Each of the 7 crystals of space group I4/mmm in the table has its shear modulus, elastic constant C11, mean nearest-neighbour distance and Poisson's ratio from a calculation with GFN1-xTB, run in tblite.

| crystal | shear modulus (GPa) | C11 (GPa) | mean nearest-neighbour distance (Å) | Poisson's ratio |
|---|---|---|---|---|
| Cu5Cl4F | 7.7 | 90.5 | 2.3792 | 0.4476 |
| Cu3AuCl4 | 15.2 | 109.4 | 2.5496 | 0.4099 |
| ZnPb4Se5 | 29.7 | 134.9 | 2.9048 | 0.3262 |
| CdPb4Se5 | 30.2 | 133.8 | 2.9174 | 0.3229 |
| Nb7V | 41.6 | 187.4 | 2.8276 | 0.3473 |
| TaNb6 | 42.1 | 156.9 | 2.8922 | 0.3304 |
| C | 429.7 | 1034.6 | 1.5198 | 0.1624 |

The elastic constant C11 ranges from 90.5 GPa for Cu5Cl4F to 1034.6 GPa for C. Crystals with a higher shear modulus mostly have a higher elastic constant C11 as well. Compare CdPb4Se5 with ZnPb4Se5: a higher shear modulus for CdPb4Se5 (30.2 GPa against 29.7 GPa) comes with a lower elastic constant C11 (133.8 GPa against 134.9 GPa).